In this exercise we look at 8 crystals of space group P3m1. Their mean nearest-neighbour distance, formation energy and Fermi velocity were calculated with LDA, using SIESTA, and are listed in the table.

| crystal | mean nearest-neighbour distance (Å) | formation energy (eV/atom) | mean Fermi velocity (×10⁵ m/s) |
|---|---|---|---|
| ZrNbN | 2.194 | -1.44 | 3.27 |
| ZnSiSb2 | 2.575 | 0.22 | 4.15 |
| WSeS | 2.450 | -0.86 | 4.01 |
| TaNbP2 | 2.383 | -0.14 | 2.31 |
| ZrWN | 2.146 | -1.06 | 6.39 |
| InAgSn | 2.873 | 0.06 | 10.02 |
| InNiSn | 2.569 | 0.03 | 7.04 |
| CuAuPd2 | 2.625 | 0.00 | 4.35 |

On the whole, the mean nearest-neighbour distance is larger where the formation energy is higher. Compare ZnSiSb2 with InAgSn. The formation energy of ZnSiSb2 is higher (0.22 eV/atom against 0.06 eV/atom), while its mean nearest-neighbour distance is smaller (2.575 Å against 2.873 Å). For the formation energy, the extremes are ZnSiSb2 at 0.22 eV/atom and ZrNbN at -1.44 eV/atom.